For 11 crystals of three elements, we calculated the maximum atomic spin moment and formation energy with HSE06 in VASP, and the results are collected below. The mean atomic mass is not a calculated result. It follows directly from the chemical formula.

| crystal | structure | mean atomic mass (u) | max. spin moment of an atom (μB) | formation energy (eV/atom) |
|---|---|---|---|---|
| Lu2NiO4 | I4/mmm | 67.52 | 1.58 | −2.79 |
| Mg4VO5 | I4/m | 22.82 | 2.63 | −2.78 |
| MgVSe2 | C2/m | 58.30 | 2.64 | −1.39 |
| MnBe3Se4 | P-43m | 49.73 | 4.44 | −0.90 |
| MgVO3 | Cmcm | 24.65 | 1.02 | −2.83 |
| ZrCoO3 | R-3 | 39.63 | 2.73 | −2.75 |
| Y2NiO4 | I4/mmm | 42.93 | 1.58 | −2.92 |
| MgVO2 | C2/m | 26.81 | 2.57 | −2.70 |
| MgVS2 | C2/m | 34.84 | 2.60 | −1.56 |
| ZrNiO3 | R-3 | 39.58 | 1.73 | −2.69 |
| Mn3BeSe4 | P-43m | 61.21 | 4.53 | −0.97 |

Broadly speaking, crystals whose formation energy is higher mostly have a larger maximum atomic spin moment too. This does not hold for MgVS2 and ZrCoO3. The formation energy of MgVS2 is higher (−1.56 eV/atom against −2.75 eV/atom), but its maximum atomic spin moment of 2.60 μB is smaller than the 2.73 μB of ZrCoO3. ZrNiO3 and Mg4VO5 go against the tendency as well. With −2.69 eV/atom, ZrNiO3 has the higher formation energy (the figure for Mg4VO5 is −2.78 eV/atom), but at 1.73 μB its maximum atomic spin moment is smaller than that of Mg4VO5, 2.63 μB. The 3 crystals that contain selenium have a mean maximum atomic spin moment of 3.87 μB, compared with 2.06 μB for the rest. Of all the entries, Mn3BeSe4 comes out with the largest maximum atomic spin moment (4.53 μB) and MgVO3 with the smallest maximum atomic spin moment (1.02 μB). The formation energy of Mg4VO5 and of MgVO3 is nearly identical, at −2.78 eV/atom and −2.83 eV/atom, yet the maximum atomic spin moment is 2.63 μB for Mg4VO5 and 1.02 μB for MgVO3.